# On the maximum gap near the Fermi level and defect formation energy of point defects in crystals that contain yttrium

Below are the maximum gap near the Fermi level and defect formation energy of 10 point defects in crystals that contain yttrium. All values were calculated with PBEsol in the unnamed plane-wave code.

```
crystal	crystal structure	defect	max. gap near the Fermi level (eV)	defect formation energy (eV)
Y3ScAl4In4N12	P3m1	Y-on-In antisite (site 1 of 2), cell of 24 atoms	1.363	-3.9
LaYO3	R32	La-on-Y antisite, cell of 40 atoms	3.815	0.5
Y2GaInN4	R-3m	Y interstitial, cell of 33 atoms	0.538	1.1
YPtSb	half-Heusler	Pt vacancy, cell of 23 atoms	0.212	1.6
YScInN3	I4mm	N vacancy (next to 1 In, 4 Sc and 1 Y), cell of 29 atoms	0.513	2.5
Cs2YAgBr6	Fm-3m	Br vacancy, cell of 29 atoms	1.153	3.5
YNiBi	half-Heusler	Bi interstitial, cell of 25 atoms	0.323	4.6
YScSi2O7	C2	O vacancy (site 2 of 4), cell of 32 atoms	2.880	6.0
YGaO3	R32	Ga vacancy, cell of 39 atoms	3.293	8.0
Y2SiGeO7	Cm	Si vacancy, cell of 54 atoms	3.095	16.0
```

The values showed no evident connection between defect formation energy and maximum gap near the Fermi level. Across the table, the 4 crystals that contain oxygen had a mean maximum gap near the Fermi level of 3.271 eV, and the others one of 0.684 eV. At the top of the range in maximum gap near the Fermi level stood the La-on-Y antisite in LaYO3 with 3.815 eV, and at the bottom the Pt vacancy in YPtSb with 0.212 eV. The defects were neutral, and their energies were for atoms exchanged with the pure elements.